The defect formation energy and maximum shift of a host atom of point defects in crystals that contain rubidium from calculation

Collected below are the defect formation energy and maximum shift of a host atom of 10 point defects in crystals that contain rubidium, obtained from MACE-MPA-0 calculations carried out with MACE.

| crystal | crystal structure | defect | defect formation energy (eV) | max. shift of a host atom (Å) |
|---|---|---|---|---|
| RbNbO3 | Amm2 | Nb vacancy, cell of 29 atoms | 12.0 | 1.819 |
| Rb3NaMg4F12 | Im-3m | Cu interstitial, cell of 41 atoms | 3.9 | 1.074 |
| Rb2SnO2 | P2_12_12_1 | Rb vacancy (4-fold site), cell of 39 atoms | 1.5 | 1.003 |
| RbLaAu4O8 | I-4 | Au interstitial, cell of 29 atoms | 3.0 | 0.867 |
| RbLuS2 | R-3m | Rb interstitial, cell of 29 atoms | 2.5 | 0.685 |
| RbI | rock salt | Cu interstitial, cell of 33 atoms | 2.0 | 0.527 |
| RbH | rock salt | Rb vacancy, cell of 31 atoms | 0.7 | 0.163 |
| Cs2RbI3 | I4/mmm | Cs-on-Rb antisite, cell of 30 atoms | -0.1 | 0.101 |
| Rb | hcp | Rb vacancy, cell of 35 atoms | 0.2 | 0.065 |
| Cs3RbCl4 | Cmmm | Cs-on-Rb antisite, cell of 32 atoms | -0.1 | 0.049 |

Taken together, the 3 crystals that contain oxygen reach a mean defect formation energy of 5.5 eV. For the remaining crystals the mean is 1.3 eV. A higher defect formation energy generally goes along with a larger maximum shift of a host atom in this table. A comparison of the Rb interstitial in RbLuS2 with the Rb vacancy in Rb2SnO2 runs the other way. With 2.5 eV against 1.5 eV, the defect formation energy of the Rb interstitial in RbLuS2 is higher, while its maximum shift of a host atom, 0.685 Å against 1.003 Å, is smaller.

Defect energies in this section are for neutral defects, with atoms exchanged with the pure elements.